### Crystals of three elements compared by mean nearest-neighbour distance and density

Here we compare 8 crystals of three elements. We calculate their mean nearest-neighbour distance and density with MACE-MPA-0, using MACE.

| crystal | mean nearest-neighbour distance (Å) | density (g/cm³) |
|---|---|---|
| ScMnAu4 (C2/m) | 2.837 | 13.597 |
| Ge3SeS2 (Immm) | 2.732 | 4.735 |
| BeCu3O4 (Cm) | 1.799 | 5.376 |
| TbGaAg2 (Heusler) | 2.973 | 9.124 |
| GaIn2N3 (P3m1) | 2.080 | 6.424 |
| Sr2HgN2 (I4/mmm) | 2.256 | 6.403 |
| Ca4Bi2S (I4/mmm) | 2.862 | 4.468 |
| Ba2SeO (P3m1) | 2.733 | 4.192 |

Here the density gives no clear guide to the mean nearest-neighbour distance. Of all entries, TbGaAg2 shows the largest mean nearest-neighbour distance (2.973 Å), while BeCu3O4 shows the smallest mean nearest-neighbour distance (1.799 Å).